Calculated minimum direct gaps for crystals that contain selenium

We calculated minimum direct gaps for 7 crystals that contain selenium. The method was r2SCAN+D3(BJ) and the program was GPAW. The results are collected in the table below. The crystal structures were relaxed beforehand with rev-vdW-DF2, a different method from the one used for these values. One column needs no calculation at all. The mean atomic mass comes straight from the chemical formula.

<table>
<tr><th>crystal</th><th>structure</th><th>minimum direct gap (eV)</th><th>mean atomic mass (u)</th></tr>
<tr><td>Al2SeS</td><td>R3m</td><td>2.83</td><td>41.2</td></tr>
<tr><td>Ga2SeS</td><td>R3m</td><td>1.61</td><td>62.6</td></tr>
<tr><td>Ga4In4Se7S</td><td>Pm</td><td>0.90</td><td>82.7</td></tr>
<tr><td>In2SeS</td><td>R3m</td><td>0.89</td><td>85.2</td></tr>
<tr><td>P2TeSeS</td><td>C2/m</td><td>0.75</td><td>60.1</td></tr>
<tr><td>Bi2TeSeS</td><td>C2/m</td><td>0.45</td><td>131.3</td></tr>
<tr><td>Ga4Tl4Se7S</td><td>Pm</td><td>0.25</td><td>105.1</td></tr>
</table>

Al2SeS has the largest minimum direct gap in the table, 2.83 eV. At the other end, Ga4Tl4Se7S has the smallest minimum direct gap, 0.25 eV. On the whole, a higher mean atomic mass goes with a smaller minimum direct gap in this table. A few crystals may not follow this. The tendency does not hold everywhere. Take Ga4In4Se7S and P2TeSeS. The mean atomic mass of Ga4In4Se7S is 82.7 u and that of P2TeSeS is 60.1 u, so Ga4In4Se7S has the higher mean atomic mass. Even so, the minimum direct gap of Ga4In4Se7S is larger than that of P2TeSeS, 0.90 eV compared with 0.75 eV. The minimum direct gap falls steadily along Al2SeS 2.83 eV, Ga2SeS 1.61 eV, In2SeS 0.89 eV. Each step replaces one element by the next one down its group.